For this exercise I calculated the density and mean nearest-neighbour distance of 19 crystals of space group Amm2 with MACE-MPA-0, running MACE, and collected the results in the table below. The mean atomic mass in the table is not a result of the calculations. It follows from the formula alone.

| crystal | mean atomic mass (u) | density (g/cm³) | mean nearest-neighbour distance (Å) |
|---|---|---|---|
| GePN3 | 29 | 3.954 | 1.7014 |
| ScV3NiN5 | 33 | 3.631 | 1.8169 |
| MoSnO5 | 42 | 4.853 | 1.9201 |
| ScTaGe2O6 | 47 | 5.590 | 1.9468 |
| Zr2GeSnO8 | 42 | 6.014 | 1.9833 |
| ScNbPb2O6 | 65 | 7.404 | 2.0587 |
| RbKTa2O6 | 58 | 7.220 | 2.1476 |
| W2MoN3 | 84 | 14.213 | 2.1574 |
| K2TaBiO6 | 56 | 6.461 | 2.1651 |
| Ta2CS | 101 | 11.784 | 2.1850 |
| Cu5PS4Cl2 | 46 | 4.372 | 2.2248 |
| SrNd4PbO8 | 71 | 6.882 | 2.3739 |
| Ti5NiPb2B | 80 | 7.984 | 2.4709 |
| ZrTiSe3S | 68 | 4.684 | 2.5249 |
| Fe3CoNiPd | 65 | 8.785 | 2.5419 |
| Eu2Rh4Si3As | 87 | 8.163 | 2.5505 |
| Zn3BeTe4 | 89 | 5.304 | 2.5782 |
| MnFeNi3Pd3 | 76 | 9.475 | 2.5939 |
| Sr4Al2PN | 56 | 3.222 | 2.7584 |

Crystals with a larger mean nearest-neighbour distance mostly have a higher mean atomic mass as well. Among the exceptions I count Sr4Al2PN and Ta2CS. Here the crystal with the larger mean nearest-neighbour distance, Sr4Al2PN (2.7584 Å against 2.1850 Å), has the lower mean atomic mass (56 u against 101 u). Fe3CoNiPd and W2MoN3 do not follow the tendency either: Fe3CoNiPd has the larger mean nearest-neighbour distance (2.5419 Å against 2.1574 Å), yet its mean atomic mass is lower (65 u against 84 u). The largest mean nearest-neighbour distance in the table belongs to Sr4Al2PN (2.7584 Å), the smallest to GePN3 (1.7014 Å).